### Point defects in crystals that contain carbon: maximum atomic spin moment and gap between filled and empty levels

Here are 7 point defects in crystals that contain carbon. The columns show maximum atomic spin moment and gap between filled and empty levels. These are calculated values. The method is PBEsol, and the program is VASP.

| crystal | crystal structure | defect | max. spin moment of an atom (μB) | gap between filled and empty levels (eV) |
|---|---|---|---|---|
| CO2 | Ima2 | 12.5% P | 0.411 | 0.931 |
| LiC | Immm | Ga-doped, cell of 32 atoms | 0.264 | 0.620 |
| AlInTeC | R3m | In vacancy, cell of 27 atoms | 0.359 | 0.183 |
| HfSiC2 | R3m | La-doped, cell of 28 atoms | 0.304 | 0.124 |
| SiCO4 | P1 | Al-doped, cell of 24 atoms | 0.147 | 0.000 |
| C | diamond | Li-doped, cell of 54 atoms | 0.148 | 0.000 |
| Al2CO | P-6m2 | Al vacancy (next to 3 C and 2 O), cell of 31 atoms | 0.135 | 0.000 |

There is a trend here. Where the gap between filled and empty levels is larger, the maximum atomic spin moment is mostly larger as well. Not every pair fits. Ga-doped LiC has the larger gap between filled and empty levels, 0.620 eV compared with 0.183 eV for the In vacancy in AlInTeC. Its maximum atomic spin moment, 0.264 μB, is smaller than the 0.359 μB of the In vacancy in AlInTeC.